# Single layers, with calculated ionisation energy, electron affinity and band gap

This entry recorded the ionisation energy, electron affinity and band gap of 7 single layers. All values were calculated at the PBE0@PBE level with GPAW. Before these calculations, all structures had been relaxed using PBEsol.

| crystal | ionisation energy (eV) | electron affinity (eV) | band gap (eV) |
|---|---|---|---|
| Bi3SbTe6 | 5.8 | 3.9 | 1.90 |
| GaIn5Te4Se2 | 6.3 | 3.3 | 2.95 |
| Ga7InSe8 | 6.7 | 3.2 | 3.52 |
| PbTe | 5.0 | 2.8 | 2.24 |
| GaN | 6.6 | 2.3 | 4.34 |
| BaIF | 7.9 | 1.8 | 6.15 |
| AlBN2 | 6.7 | 1.3 | 5.33 |

Crystals with a larger band gap tended to have a higher ionisation energy as well. Compared with Bi3SbTe6, PbTe had a larger band gap, 2.24 eV against 1.90 eV, but a lower ionisation energy, 5.0 eV against 5.8 eV, contrary to the tendency. Averaged over the 3 crystals that contain tellurium, the ionisation energy was 5.7 eV, and over the rest 7.0 eV. Of the crystals listed, BaIF had the highest ionisation energy, 7.9 eV, and PbTe had the lowest ionisation energy, 5.0 eV.